Using the unnamed code with PBE, we calculated the defect formation energy and maximum atomic spin moment of 13 point defects in crystals that contain fluorine. The results are tabulated here.

\begin{tabular}{lrrrr}
\hline
crystal & crystal structure & defect & defect formation energy (eV) & max. spin moment of an atom (μB) \\
\hline
LiF & rock salt & F vacancy, cell of 31 atoms & 1.0 & 0.017 \\
MgF2 & rutile & F vacancy, cell of 23 atoms & 1.5 & 0.021 \\
CaF2 & fluorite & F vacancy, cell of 23 atoms & 0.7 & 0.031 \\
CaClF & P6\_3/mmc & F vacancy, cell of 23 atoms & 6.3 & 0.054 \\
Ca3PbF8 & P4/mmm & F interstitial, cell of 25 atoms & -0.3 & 0.173 \\
ZnF2 & P4\_2/mnm & Zn vacancy, cell of 23 atoms & 0.8 & 0.182 \\
RbBe2BO3F2 & R32 & Be vacancy, cell of 35 atoms & 10.0 & 0.315 \\
Cs4PtIrF12 & P-3m1 & H interstitial, cell of 37 atoms & 0.0 & 0.374 \\
BaLiF3 & cubic perovskite & F interstitial, cell of 41 atoms & 1.3 & 0.376 \\
Li2TiF6 & P4\_2/mnm & F vacancy (site 1 of 2), cell of 35 atoms & 4.8 & 0.378 \\
BeF2 & P3\_121 & Be vacancy, cell of 26 atoms & 12.0 & 0.419 \\
ZnCdCu2F8 & Cccm & Zn interstitial, cell of 25 atoms & 0.0 & 0.476 \\
Rb2IrF6 & P-3m1 & Ir interstitial, cell of 28 atoms & 3.0 & 0.762 \\
\hline
\end{tabular}

In this set, maximum atomic spin moment and defect formation energy appear unrelated.

All defects are neutral, and their energies refer to atoms exchanged with the pure elements.